# Lattice parameter a and Young's modulus of crystals with the rock-salt structure

Here we report the lattice parameter a and Young's modulus for 7 crystals with the rock-salt structure, all calculated with MACE-MPA-0 using MACE.

| crystal | a (Å) | Young's modulus (GPa) |
|---|---|---|
| TaSi | 5.07 | 237 |
| PaN | 4.96 | 220 |
| InP | 5.53 | 96 |
| CrN | 4.11 | 104 |
| NaCl | 5.71 | 34 |
| BiSb | 6.38 | 54 |
| CdTe | 6.14 | 50 |

NaCl shows the lowest Young's modulus (34 GPa), while TaSi shows the highest (237 GPa). The data show a tendency for the Young's modulus to fall as the lattice parameter a rises, so crystals with a larger lattice parameter a mostly show a lower Young's modulus. Compare TaSi with CrN: TaSi has a larger lattice parameter a (5.07 Å against 4.11 Å), and still its Young's modulus is higher (237 GPa against 104 GPa).